Calculated electron affinity, minimum direct gap and mean nearest-neighbour distance for films that contain tellurium

This table covers electron affinity, minimum direct gap and mean nearest-neighbour distance for 11 films that contain tellurium. The numbers come from calculations. They were run in GPAW 26.7.0 with LDA.

```
crystal          crystal structure                     film  electron affinity (eV)  minimum direct gap (eV)  mean nearest-neighbour distance (Å)
Ga2Te3(010)                     Cc                   14.2 Å                     4.6                    0.431                               2.5641
Cd3TeSe2(10-10)                  –  11 Å, Te at the surface                     4.5                    0.663                               2.6015
Hg2TeS(11-20)                  R3m                    6.5 Å                     4.6                    0.740                               2.5447
Hg2TeSe(11-20)                P3m1                    8.8 Å                     4.6                    0.766                               2.6238
InCuTe2(110)                 I-42d                    8.7 Å                     4.1                    0.769                               2.5431
TlBiTeSe(11-20)                R3m                    8.7 Å                     4.0                    0.923                               2.8316
Ga2GeTe(11-20)                 R3m                    4.2 Å                     4.1                    1.109                               2.4677
Pb2TeSe(11-20)                R-3m                    4.4 Å                     3.8                    1.218                               2.8378
ZnHg4Te5(100)                 Imm2                    4.5 Å                     3.7                    1.442                               2.6412
BaCuTeF(100)                P4/nmm                    8.6 Å                     2.2                    1.460                               2.5319
Cs2TeCl6(111)                Fm-3m                   17.4 Å                     3.7                    2.480                               2.7447
```

A larger electron affinity mostly goes with a smaller minimum direct gap. The link is not strict. An exception is Hg2TeSe(11-20) compared with Cd3TeSe2(10-10). Its electron affinity is larger: 4.6 eV versus 4.5 eV. Its minimum direct gap is larger: 0.766 eV versus 0.663 eV. The top value of the minimum direct gap belongs to Cs2TeCl6(111): 2.480 eV. The bottom value belongs to Ga2Te3(010): 0.431 eV.